**Degree of spin polarisation near the Fermi level, maximum atomic spin moment and mean nearest-neighbour distance of crystals of space group P4mm**

Below are degree of spin polarisation near the Fermi level, maximum atomic spin moment and mean nearest-neighbour distance for 13 crystals of space group P4mm. Every value is a calculated result. The calculations used PBEsol and were run in VASP 6.6.1.

```
crystal       degree of spin polarisation (%)  max. spin moment of an atom (μB)  mean nearest-neighbour distance (Å)
Mg2ZnCuO4                               38.83                             0.459                                 2.09
Sc2CoNiO6                               43.76                             0.528                                 1.89
Ti2V2Mn2FeCo                            27.85                             0.532                                 2.47
Ni3PdPt4                                35.61                             0.715                                 2.57
CoNiPtRu                                26.35                             1.024                                 2.54
Mn3Fe3Sn2                               14.26                             2.203                                 2.64
CrNiBi2O6                               72.35                             2.245                                 1.98
FeCoNi2                                 62.10                             2.484                                 2.44
Mg2ZnCoO4                               87.43                             2.502                                 2.09
ZnFeNiPb                                59.80                             2.594                                 2.59
Mn3Ni3Sn2                                8.51                             2.793                                 2.61
Na2Mn2BiAs                              19.62                             3.444                                 2.76
Mn2Cu2PbAs                              30.79                             3.692                                 2.59
```

The mean nearest-neighbour distance is largest for Na2Mn2BiAs (2.76 Å) and smallest for Sc2CoNiO6 (1.89 Å). The degree of spin polarisation near the Fermi level and the mean nearest-neighbour distance mostly move in opposite directions. Where the degree of spin polarisation near the Fermi level is higher, the mean nearest-neighbour distance is usually smaller. ZnFeNiPb and Ti2V2Mn2FeCo are an example of an exception. Although the degree of spin polarisation near the Fermi level of ZnFeNiPb is higher, at 59.80 % against 27.85 %, its mean nearest-neighbour distance is larger, at 2.59 Å against 2.47 Å.